HSE06 calculations in the unnamed plane-wave code give the outward shift of the neighbours, maximum atomic spin moment and maximum shift of a host atom of the 6 point defects in crystals that contain oxygen listed here.

```
crystal   crystal structure                                      defect  mean outward shift of neighbours (Å)  max. spin moment of an atom (μB)  max. shift of a host atom (Å)
CaRu2O6               P-31m         Ca-on-Ru antisite, cell of 27 atoms                                 0.325                             1.754                           0.34
Sr3GeO5               P-43m                Sr vacancy, cell of 35 atoms                                 0.250                             0.923                           0.42
Ga4CdO7                C2/c  Ga vacancy (site 2 of 2), cell of 23 atoms                                 0.212                             0.820                           0.54
Mg2V2O7                C2/m   O vacancy (4-fold site), cell of 32 atoms                                 0.270                             0.761                           0.59
Y2CN2O2            P6_3/mmc                 C vacancy, cell of 41 atoms                                −0.586                             0.399                           0.59
CdSiSnO5               C2/c                Si vacancy, cell of 47 atoms                                −0.053                             0.442                           0.75
```

The outward shift of the neighbours ranges from −0.586 Å for the C vacancy in Y2CN2O2 to 0.325 Å for the Ca-on-Ru antisite in CaRu2O6. Outward shift of the neighbours and maximum atomic spin moment tend to rise together, with a larger outward shift of the neighbours mostly paired with a larger maximum atomic spin moment. Compare the O vacancy in Mg2V2O7 with the Sr vacancy in Sr3GeO5: outward shift of the neighbours 0.270 Å against 0.250 Å, maximum atomic spin moment 0.761 μB against 0.923 μB. The outward shift of the neighbours of the O vacancy in Mg2V2O7 is larger, and still its maximum atomic spin moment is smaller.